Crystals with the half-Heusler structure: Fermi velocity and density of states near the Fermi level

The Fermi velocity and density of states near the Fermi level in this table were calculated for 10 crystals with the half-Heusler structure with MS2. The calculations were run in GPAW. Before these calculations, the structures were relaxed with PBEsol. The mean atomic mass follows from the formula, so it is not a calculated result.

\begin{tabular}{lrrr}
\hline
crystal & mean Fermi velocity (×10⁵ m/s) & DOS within 0.2 eV of the Fermi level (states/eV per atom) & mean atomic mass (u) \\
\hline
CdAuSb & 9.17 & 0.266 & 144 \\
CdCuSb & 8.62 & 0.294 & 99 \\
CdAgSb & 9.17 & 0.295 & 114 \\
CdHgSb & 8.97 & 0.512 & 145 \\
TaNiSi & 3.98 & 0.689 & 89 \\
IrMoSi & 3.85 & 0.721 & 105 \\
NbNiSi & 3.37 & 0.828 & 60 \\
TiNiSb & 3.06 & 0.829 & 76 \\
VNiSi & 1.79 & 1.068 & 46 \\
CoMoSi & 2.09 & 1.068 & 61 \\
\hline
\end{tabular}

Moving one element down its group gives the series VNiSi 1.068 states/eV per atom, NbNiSi 0.828 states/eV per atom, TaNiSi 0.689 states/eV per atom, and along it the density of states near the Fermi level drops with each step. Taken as a whole, the table shows a tendency for the density of states near the Fermi level to be lower in crystals whose Fermi velocity is higher. CdAgSb goes against this trend. Its Fermi velocity is higher than that of CdCuSb, 9.17 ×10⁵ m/s against 8.62 ×10⁵ m/s. Yet its density of states near the Fermi level is higher, 0.295 states/eV per atom against 0.294 states/eV per atom.